I calculated the distance to the site's neighbours and change in volume per atom of 7 point defects in crystals that contain germanium with MACE-MPA-0 in MACE and list the results in the table below.

```
crystal     crystal structure                      defect  mean distance to neighbours (Å)  change in volume (%)
Sc5Ge3               P6_3/mcm  Ti-doped, cell of 32 atoms                             2.82                 -1.34
CdGeP2                  I-42d                      25% In                             2.60                  0.91
ZnAg2GeSe4                I-4  Sn-doped, cell of 40 atoms                             2.59                  1.15
Ge3Sn                    P3m1                     16.7% P                             2.54                 -2.67
Si8Ge3C5                  P-4  As-doped, cell of 32 atoms                             2.37                  4.37
GeC               zinc blende                       25% P                             2.28                 13.71
HfGe2SnO8                 I-4  Sb-doped, cell of 48 atoms                             1.98                  2.53
```

GeC with 25% P shows the largest change in volume per atom in the table, 13.71 %, while Ge3Sn with 16.7% P shows the smallest, -2.67 %. In general, the distance to the site's neighbours is smaller where the change in volume per atom is larger, although the trend is not strict. Compare CdGeP2 with 25% In and Ge3Sn with 16.7% P. The change in volume per atom of CdGeP2 with 25% In is larger (0.91 % against -2.67 %), but its distance to the site's neighbours is larger (2.60 Å against 2.54 Å), contrary to the tendency.